# Crystals of space group P-43m: calculated effective electron mass, bulk modulus, band gap and density

In the following table you will find 8 crystals of space group P-43m together with their effective electron mass, bulk modulus, band gap and density. All of these numbers were calculated with PBEsol in Quantum ESPRESSO.

```
crystal    electron mass (mₑ)  bulk modulus (GPa)  band gap (eV)  density (g/cm³)
Zr3SnC4                  0.31              144.21          0.312             5.68
Mg3CdO4                  0.28              115.00          2.021             4.01
Si5Sn3                   0.17               68.44          0.424             4.12
Cu4Br3Cl                 0.13               57.30          0.451             5.24
Na2Cd3Te4                0.10               29.30          0.890             4.90
Na3LiCl4                 0.48               19.03          4.935             1.68
Na3LiBr4                 0.40               15.59          4.207             2.56
Na3LiI4                  0.35               12.41          3.791             2.98
```

A larger band gap usually goes with a lower bulk modulus here. Mg3CdO4 and Cu4Br3Cl go against this: with 2.021 eV against 0.451 eV, Mg3CdO4 has the larger band gap, while its bulk modulus (115.00 GPa) is higher than that of Cu4Br3Cl (57.30 GPa). The 4 crystals that contain sodium have a mean bulk modulus of 19.08 GPa, the others one of 96.24 GPa.